## Calculated volume per atom and density of crystals that contain arsenic

The table lists volume per atom and density for 7 crystals that contain arsenic. All values were obtained from PBE calculations in GPAW 26.7.0.

```
crystal             volume per atom (Å³)  density (g/cm³)
Be4Si3GeAs4P4 (Cm)                  18.4            3.485
Ca4BiAs (I4mm)                      30.8            3.997
CsBa2AsBr2 (P-6m2)                  42.4            4.189
Cd2BiAsS6 (P-31m)                   25.7            4.536
Ga2SbAs (Pmn2_1)                    26.9            5.191
SrCd2As2 (P-3m1)                    26.4            5.817
Sb3As (R-3m)                        29.6            6.180
```

- Within this table, volume per atom gives little indication of density.
- For every crystal here, the density follows from the mean atomic mass in u divided by the volume per atom in Å³, multiplied by 1.6605 to give g/cm³.
- With 42.4 Å³, the volume per atom of CsBa2AsBr2 is the largest in the set. At the other end, Be4Si3GeAs4P4 has 18.4 Å³.